The following table gives outward shift of the neighbours and maximum shift of a host atom for 10 point defects in crystals that contain zinc. The values were obtained from PET-MAD-S 1.6 calculations performed with UPET.

| crystal | crystal structure | defect | mean outward shift of neighbours (Å) | max. shift of a host atom (Å) |
|---|---|---|---|---|
| ZnCu | R-3m | Zn-on-Cu antisite, cell of 32 atoms | 0.02 | 0.0 |
| MgZnO2 | P3m1 | Zn-on-Mg antisite (site 2 of 2), cell of 32 atoms | 0.01 | 0.0 |
| CaZnO2 | P3m1 | O vacancy (site 5 of 6), cell of 35 atoms | 0.00 | 0.0 |
| HfZn2 | cubic Laves | Hf vacancy, cell of 23 atoms | -0.01 | 0.2 |
| MgZn2 | cubic Laves | Zn-on-Mg antisite, cell of 24 atoms | -0.02 | 0.1 |
| ZrZn2 | cubic Laves | Zn vacancy, cell of 23 atoms | -0.06 | 0.1 |
| ZnCd5Hg2Se8 | Cm | Se vacancy (site 1 of 8), cell of 31 atoms | -0.07 | 1.2 |
| ZnCd6S7 | Cm | Cd vacancy (site 4 of 6), cell of 27 atoms | -0.12 | 0.2 |
| ZnHg2Te3 | Cm | Te vacancy (site 3 of 6), cell of 23 atoms | -0.12 | 1.4 |
| ZnCdTeSe | P3m1 | Cd vacancy, cell of 35 atoms | -0.22 | 0.2 |

Of all entries, the outward shift of the neighbours is largest for the Zn-on-Cu antisite in ZnCu, at 0.02 Å, and smallest for the Cd vacancy in ZnCdTeSe, at -0.22 Å. The table shows outward shift of the neighbours and maximum shift of a host atom moving in opposite directions: where the outward shift of the neighbours is larger, the maximum shift of a host atom is mostly smaller.

The Hf vacancy in HfZn2 and the Zn vacancy in ZrZn2 run against this tendency. The outward shift of the neighbours of the Hf vacancy in HfZn2 is larger (-0.01 Å against -0.06 Å), yet its maximum shift of a host atom is larger (0.2 Å against 0.1 Å). The 3 crystals that contain cadmium have a mean outward shift of the neighbours of -0.14 Å, compared with -0.03 Å for the rest.